Calculations with PBEsol in VASP supplied the band gaps for the 10 crystals that contain oxygen listed here. Before these calculations, the structures were relaxed with a different method, PBE. The mean atomic mass in the table is not a result of the calculations. It follows directly from the chemical formula.

| crystal | structure | band gap (eV) | mean atomic mass (u) |
|---|---|---|---|
| BaHfO2F2 | R3m | 4.511 | 64.30 |
| BaCaZr2O6 | I-42m | 3.598 | 45.59 |
| LiNbO3 | C2/m | 3.537 | 29.57 |
| BaCaHf2O6 | P4/mmm | 3.496 | 63.04 |
| SrCaSn2O6 | I-42m | 1.716 | 46.11 |
| Zr2Ge2SeO | P4mm | 0.000 | 70.45 |
| MnCo6O8 | R-3m | 0.000 | 35.77 |
| LiCuBi2O6 | R32 | 0.000 | 58.44 |
| TiFe2BiO6 | R3 | 0.000 | 46.45 |
| LiAlSn2O6 | Pmm2 | 0.000 | 36.73 |

- A close match in mean atomic mass does not guarantee a close match in band gap. BaCaZr2O6 and SrCaSn2O6 lie at 45.59 u and 46.11 u in the one, yet at 3.598 eV and 1.716 eV in the other.
- The band gap does not appear to follow the mean atomic mass in any recognisable way here.
- For the 3 members of the table that contain barium, the mean band gap comes to 3.868 eV. The other crystals reach a mean of 0.750 eV.